Formation energy, density and lattice parameter a of crystals of space group R-3 that contain nitrogen

For 7 crystals of space group R-3 that contain nitrogen I computed the formation energy, density and lattice parameter a using PBEsol as implemented in the unnamed code. The values are collected below.

```
crystal  formation energy (eV/atom)  density (g/cm³)  a (Å)
V6WN7                         -1.03              8.0   7.71
TaV6N7                        -1.17              7.8   7.77
ZrV6N7                        -1.24              6.5   7.81
Zr3CN                         -1.14              6.8   5.65
TaW6N7                        -0.19             16.2   8.18
TaRu6N7                        0.30             10.6   7.42
TaNb6N7                       -1.16              9.4   8.22
```

- Of all entries, TaW6N7 comes out with the highest density (16.2 g/cm³), while ZrV6N7 has the lowest (6.5 g/cm³).
- I see the density and the formation energy rising together in most cases: a crystal with a higher density usually has a higher formation energy.
- TaV6N7 does not fit this: its density is higher than that of Zr3CN (7.8 g/cm³ against 6.8 g/cm³), yet its formation energy is lower (-1.17 eV/atom against -1.14 eV/atom).
- The 4 crystals that contain tantalum have a mean density of 11.0 g/cm³, the others one of 7.1 g/cm³.